The table lists the outward shift of the neighbours, defect formation energy and maximum shift of a host atom of 14 point defects in crystals that contain arsenic, calculated with MACE-MPA-0 in MACE.

```
crystal      crystal structure                                                                      defect  mean outward shift of neighbours (Å)  defect formation energy (eV)  max. shift of a host atom (Å)
In4SbAs2P                   Pm            Sb-on-In antisite (next to 1 As, 1 P and 2 Sb), cell of 32 atoms                                  0.05                          1.09                          0.168
Al2AsP                   P-4m2                                                As vacancy, cell of 31 atoms                                 −0.36                          3.29                          0.368
Al3GaAs2P2                  Pm                  As-on-P antisite (next to 3 Al and 1 Ga), cell of 32 atoms                                  0.07                          0.29                          0.074
Al3Ga3SbAs5                 Cm                                  As vacancy (site 2 of 5), cell of 23 atoms                                 −0.35                          3.05                          0.794
Al5Ga3As8                   Cm                                  As vacancy (site 6 of 6), cell of 31 atoms                                 −0.38                          3.22                          0.538
In6As5P                   P3m1                                  In vacancy (site 1 of 6), cell of 35 atoms                                 −0.14                          2.91                          0.409
AlIn3SbAs3                 R3m                           Sb-on-As antisite (site 3 of 3), cell of 32 atoms                                  0.12                          0.24                          0.126
RuSbAs                  Pmn2_1  Sb-on-As antisite, −1% biaxial strain in the (010) plane, cell of 24 atoms                                  0.10                          0.43                          0.154
Ga2InAs2N                 P3m1                          In-on-Ga antisite (next to 4 As), cell of 24 atoms                                  0.13                          0.64                          0.158
In2SbAs                    R3m                                         As-on-Sb antisite, cell of 28 atoms                                 −0.13                         −0.29                          0.136
AlIn2As3                 I-4m2                                         As-on-Al antisite, cell of 30 atoms                                  0.12                          1.82                          0.121
Ga4SbAs3                 P-43m                                                As vacancy, cell of 31 atoms                                 −0.46                          2.22                          0.615
Al2SbAs                   P3m1                           Al-on-As antisite (site 2 of 3), cell of 48 atoms                                  0.06                          2.22                          0.070
AlGa5As6                  P3m1                           Al-on-As antisite (site 5 of 6), cell of 36 atoms                                  0.03                          1.90                          0.071
```

The As vacancy in Ga4SbAs3 shows the smallest outward shift of the neighbours, −0.46 Å, and the In-on-Ga antisite in Ga2InAs2N the largest, 0.13 Å. The table shows a tendency for the defect formation energy to decrease as the outward shift of the neighbours increases. The As-on-Al antisite in AlIn2As3 breaks the pattern relative to the As-on-Sb antisite in In2SbAs. Its outward shift of the neighbours is larger (0.12 Å against −0.13 Å), and still its defect formation energy is higher (1.82 eV against −0.29 eV).

We treat the defects as neutral and take the pure elements as the source and sink of exchanged atoms.